Elastic constant C44, density and transverse speed of sound of crystals of three elements

This covers 15 crystals of three elements. For each one the table gives elastic constant C44, density and transverse speed of sound, calculated with PBEsol in GPAW.

```json
[
  {"crystal": "GeSiO3", "structure": "cubic perovskite", "C44 (GPa)": 190.15, "density (g/cm³)": 5.4, "transverse speed of sound (km/s)": 5.13},
  {"crystal": "TaVRu2", "structure": "P4/mmm", "C44 (GPa)": 82.62, "density (g/cm³)": 12.6, "transverse speed of sound (km/s)": 2.58},
  {"crystal": "TaRuGe", "structure": "P-6m2", "C44 (GPa)": 69.10, "density (g/cm³)": 13.0, "transverse speed of sound (km/s)": 2.69},
  {"crystal": "TaSi3C4", "structure": "P3m1", "C44 (GPa)": 67.04, "density (g/cm³)": 5.7, "transverse speed of sound (km/s)": 4.50},
  {"crystal": "Hf3AlC", "structure": "Pm-3m", "C44 (GPa)": 64.76, "density (g/cm³)": 11.0, "transverse speed of sound (km/s)": 2.74},
  {"crystal": "AlGeP", "structure": "P3m1", "C44 (GPa)": 40.15, "density (g/cm³)": 3.4, "transverse speed of sound (km/s)": 3.71},
  {"crystal": "AlIn2As3", "structure": "I-4m2", "C44 (GPa)": 39.94, "density (g/cm³)": 5.1, "transverse speed of sound (km/s)": 2.45},
  {"crystal": "TaSi3Ge4", "structure": "P-43m", "C44 (GPa)": 27.22, "density (g/cm³)": 5.1, "transverse speed of sound (km/s)": 2.11},
  {"crystal": "ZnCuAs", "structure": "half-Heusler", "C44 (GPa)": 25.52, "density (g/cm³)": 6.9, "transverse speed of sound (km/s)": 1.47},
  {"crystal": "BaGeF6", "structure": "R-3m", "C44 (GPa)": 20.29, "density (g/cm³)": 4.9, "transverse speed of sound (km/s)": 2.32},
  {"crystal": "GaInSb2", "structure": "P3m1", "C44 (GPa)": 19.79, "density (g/cm³)": 5.7, "transverse speed of sound (km/s)": 2.05},
  {"crystal": "K2PtF4", "structure": "P4/mmm", "C44 (GPa)": 11.72, "density (g/cm³)": 4.6, "transverse speed of sound (km/s)": 1.63},
  {"crystal": "NaBH4", "structure": "P4_2/nmc", "C44 (GPa)": 10.00, "density (g/cm³)": 1.2, "transverse speed of sound (km/s)": 3.27},
  {"crystal": "KCdBi", "structure": "P4/nmm", "C44 (GPa)": 7.82, "density (g/cm³)": 6.1, "transverse speed of sound (km/s)": 1.33},
  {"crystal": "Cs2TeCl6", "structure": "Fm-3m", "C44 (GPa)": 7.44, "density (g/cm³)": 3.6, "transverse speed of sound (km/s)": 1.34}
]
```

Of all these crystals, GeSiO3 has the highest elastic constant C44 and Cs2TeCl6 the lowest. The values are 190.15 GPa and 7.44 GPa. Crystals with a higher transverse speed of sound mostly have a higher elastic constant C44 as well. It's a tendency, not a rule. It doesn't hold for every pair. NaBH4 has a transverse speed of sound of 3.27 km/s and TaSi3Ge4 one of 2.11 km/s. Still, the elastic constant C44 of NaBH4 (10.00 GPa) is lower than that of TaSi3Ge4 (27.22 GPa). The mean elastic constant C44 is 94.80 GPa for the 3 crystals that contain silicon. For all others it is 33.26 GPa.